**Calculated effective electron mass, volume per atom, effective hole mass and density for crystals that contain lead**

Calculations with PBE in CP2K 2026.2 supplied the effective electron mass, volume per atom, effective hole mass and density shown for the 18 crystals that contain lead in this table.

```
crystal,electron mass (mₑ),volume per atom (Å³),hole mass (mₑ),density (g/cm³)
Mg2PbSe3 (P-3m1),0.26,24.386,0.3,5.6
PbBiSbO6 (P312),0.41,16.339,0.7,7.2
PbTiO3 (I4/m),1.11,15.339,1.3,6.6
PbSbAsO6 (P312),0.35,14.525,0.7,6.3
PbS (rock salt),0.14,27.229,0.1,7.3
Pb5Te4S (I4/mmm),0.16,34.191,0.1,7.7
ZrTiPb2O6 (P4mm),0.90,14.373,0.5,7.5
HfTiPb2O6 (P4/mmm),0.27,13.434,0.4,9.1
Zn5PbS6 (P3m1),0.82,22.346,0.5,4.5
CaHfSnPbO6 (Pmm2),0.56,14.187,0.7,7.5
ZrSiGePbO8 (P2),0.32,11.181,1.2,6.5
Rb2SnPbBr6 (P4/mmm),0.18,41.995,0.1,3.9
CdPb3Te2Se2 (R3m),0.18,30.970,0.3,7.7
MgPb2SeS2 (Imm2),0.23,25.731,0.4,6.3
SrPb2F6 (I4/mmm),1.59,18.762,5.2,6.1
HfSiGePbO8 (P2),0.28,11.022,1.1,7.7
PbSbPO6 (P312),0.37,13.609,0.7,6.2
Mg2PbSe2S (P-3m1),0.29,23.245,0.4,5.3
```

The effective electron mass ranges from 0.14 mₑ for PbS to 1.59 mₑ for SrPb2F6. Sorting the table by effective electron mass shows the effective hole mass changing in the same direction in most cases, if not in all.

Compare ZrTiPb2O6 with ZrSiGePbO8. The former has the larger effective electron mass, 0.90 mₑ against 0.32 mₑ, but its effective hole mass is smaller, 0.5 mₑ against 1.2 mₑ. The 3 crystals that contain titanium have a mean effective electron mass of 0.76 mₑ, while the remaining ones average 0.41 mₑ.